Calculated values of outward shift of the neighbours, maximum shift of a host atom and defect formation energy for selenium vacancies in crystals that contain sulfur

In the following table you will find 11 selenium vacancies in crystals that contain sulfur together with their outward shift of the neighbours, maximum shift of a host atom and defect formation energy. All of these numbers were calculated with PET-MAD-S 1.6+D3(BJ) in UPET 0.3.1.

```
crystal    crystal structure                                      defect  mean outward shift of neighbours (Å)  max. shift of a host atom (Å)  defect formation energy (eV)
Al4TeSe2S               P3m1  Se vacancy (site 1 of 2), cell of 31 atoms                                 -0.27                           0.28                           3.9
ZnCdSeS                 P3m1                Se vacancy, cell of 35 atoms                                 -0.24                           1.16                           3.9
Ga7InSe7S               P3m1  Se vacancy (site 1 of 7), cell of 47 atoms                                 -0.32                           0.32                           3.4
W2Se3S                Pmn2_1  Se vacancy (site 2 of 3), cell of 23 atoms                                 -0.09                           0.21                           3.3
WSeS                   P-6m2                Se vacancy, cell of 23 atoms                                 -0.08                           0.10                           3.2
WMo3Se4S4                 Cm  Se vacancy (site 4 of 4), cell of 23 atoms                                  0.04                           0.06                           2.9
MoSeS                  P-6m2                Se vacancy, cell of 23 atoms                                  0.01                           0.03                           2.8
Mo2SeS3                 P3m1                Se vacancy, cell of 23 atoms                                  0.03                           0.06                           2.5
PtSnSe2S2               P2/m                Se vacancy, cell of 23 atoms                                  0.09                           0.29                           2.1
Sn3Se2S4                   –         Se vacancy, sheet, cell of 26 atoms                                  0.09                           0.57                           1.8
GeSnSe3S                P3m1  Se vacancy (site 3 of 3), cell of 23 atoms                                  0.18                           0.18                           0.9
```

Crystals with a higher defect formation energy mostly have a smaller outward shift of the neighbours. Compare the Se vacancy in ZnCdSeS with the Se vacancy in Ga7InSe7S. Although the Se vacancy in ZnCdSeS has the higher defect formation energy, 3.9 eV against 3.4 eV, its outward shift of the neighbours of -0.24 Å is larger than that of the Se vacancy in Ga7InSe7S, -0.32 Å. Averaged over the 3 crystals that contain tin, the defect formation energy is 1.6 eV, compared with 3.2 eV for the remaining crystals. For these neutral defects, the energies refer to atoms exchanged with the pure elements.